## Crystals of space group P4/mmm that contain bismuth: mean nearest-neighbour distance, formation energy and density

For 13 crystals of space group P4/mmm that contain bismuth I ran LDA calculations in SIESTA to get the mean nearest-neighbour distance, formation energy and density. The values are in the table.

| crystal | mean nearest-neighbour distance (Å) | formation energy (eV/atom) | density (g/cm³) |
|---|---|---|---|
| SrHfBi6 | 3.3081 | -0.209 | 10.930 |
| InBi2BrO4 | 2.3871 | -1.617 | 8.577 |
| ZrZn4Bi2P2 | 2.4919 | -0.022 | 7.259 |
| LiBi | 3.1145 | -0.434 | 7.927 |
| Ba2TaBiO6 | 2.2324 | -2.817 | 8.216 |
| Ca2TaBiO6 | 2.1945 | -2.512 | 6.487 |
| CaMg2BiN | 2.4179 | -0.978 | 5.607 |
| MgZn3Bi2S | 2.7298 | 0.238 | 6.407 |
| InTlBi2 | 3.2895 | 0.032 | 10.616 |
| Sr2TaBiO6 | 2.2095 | -2.704 | 7.406 |
| K2TaBiO6 | 2.1673 | -2.210 | 6.953 |
| Tl2BiSb | 3.3121 | 0.026 | 10.640 |
| SrHfBi2Sb4 | 3.2190 | -0.263 | 9.021 |

As a rough rule, a higher formation energy comes with a larger mean nearest-neighbour distance in these crystals. MgZn3Bi2S and SrHfBi6 do not fit the trend: formation energy 0.238 eV/atom against -0.209 eV/atom, yet mean nearest-neighbour distance 2.7298 Å against 3.3081 Å, so the mean nearest-neighbour distance of MgZn3Bi2S is smaller. The same kind of break shows up for K2TaBiO6 and Ba2TaBiO6. With -2.210 eV/atom, K2TaBiO6 has a higher formation energy than Ba2TaBiO6 with -2.817 eV/atom, but K2TaBiO6 ends up with the smaller mean nearest-neighbour distance, 2.1673 Å versus 2.2324 Å. Densities from LDA are usually slightly high, because its volumes are slightly smaller than measured.